For 10 films that contain aluminium, I calculated the mean nearest-neighbour distance, minimum direct gap and ionisation energy with r2SCAN as implemented in VASP. The results are collected in the following table.

| crystal | crystal structure | film | mean nearest-neighbour distance (Å) | minimum direct gap (eV) | ionisation energy (eV) |
|---|---|---|---|---|---|
| AlAs(110) | zinc blende | 16.1 Å | 2.44 | 1.94 | 5.6 |
| TaAlO4(110) | I4_1md | 4.6 Å | 1.84 | 4.44 | 8.3 |
| AlP(110) | zinc blende | 9.7 Å | 2.34 | 1.60 | 6.0 |
| Al2AsN(010) | Cm | 7.1 Å | 1.98 | 0.90 | 4.6 |
| AlN(10-10) | P6_3/mmc | 14.3 Å | 1.89 | 2.35 | 4.7 |
| ScAlN2(11-20) | R3m | 6.6 Å | 1.89 | 2.37 | 4.4 |
| AlGa2Sb2As(11-20) | P3m1 | 4.2 Å | 2.51 | 1.79 | 5.3 |
| Al4GeO8(001) | C2/m | 22.7 Å | 1.79 | 2.82 | 6.9 |
| Al4SbAs3(010) | Cm | 4.1 Å | 2.42 | 2.31 | 5.8 |
| AlSb(11-20) | wurtzite | 8.7 Å | 2.65 | 1.62 | 5.3 |

In general, the mean nearest-neighbour distance is smaller where the minimum direct gap is larger, though not in every case. This does not hold for AlAs(110) and Al2AsN(010). Although the minimum direct gap of AlAs(110) is larger (1.94 eV compared with 0.90 eV), its mean nearest-neighbour distance of 2.44 Å is larger than the 1.98 Å of Al2AsN(010). A similar minimum direct gap does not imply a similar mean nearest-neighbour distance, as AlN(10-10) and Al4SbAs3(010) show: their minimum direct gaps are 2.35 eV and 2.31 eV, their mean nearest-neighbour distances 1.89 Å and 2.42 Å.